Computed Young's modulus and maximum zone-centre phonon frequency without LO shift for crystals of space group Pmma

The entries in the table are the Young's modulus and maximum zone-centre phonon frequency without LO shift of 16 crystals of space group Pmma, computed with SevenNet-l3i5 in SevenNet. The mean atomic mass in the table is not a result of the calculations but follows directly from the chemical formula.

| crystal | mean atomic mass (u) | Young's modulus (GPa) | max. phonon at Γ, no LO shift (cm⁻¹) |
|---|---|---|---|
| CuAgSn2 | 102.2 | 31 | 196 |
| NiCuSn2 | 89.9 | 53 | 265 |
| TiSiO4 | 23.3 | 75 | 1110 |
| CaScAl4 | 32.2 | 83 | 359 |
| YScAl4 | 40.3 | 99 | 373 |
| HfPdSi2 | 85.3 | 108 | 354 |
| TaNbP2 | 84.0 | 110 | 374 |
| MnCoTe2 | 92.3 | 111 | 231 |
| ZnCdSnO4 | 51.5 | 125 | 634 |
| HfRuSi2 | 83.9 | 149 | 402 |
| HfCoSi2 | 73.4 | 165 | 437 |
| Fe2CoNi | 57.3 | 186 | 272 |
| PtW | 189.5 | 204 | 183 |
| WMoN2 | 77.0 | 351 | 552 |
| TaNbC2 | 74.5 | 383 | 737 |
| TaNbN2 | 75.5 | 415 | 693 |

On the whole, the maximum zone-centre phonon frequency without LO shift is lower where the mean atomic mass is higher. TaNbN2 and CaScAl4 show that the rule can fail. The mean atomic mass is higher for TaNbN2 (75.5 u) than for CaScAl4 (32.2 u), whereas the maximum zone-centre phonon frequency without LO shift is higher for TaNbN2 (693 cm⁻¹) than for CaScAl4 (359 cm⁻¹). A further exception is found for HfRuSi2 and Fe2CoNi. The mean atomic mass of HfRuSi2 is higher (83.9 u against 57.3 u), yet its maximum zone-centre phonon frequency without LO shift is higher (402 cm⁻¹ against 272 cm⁻¹).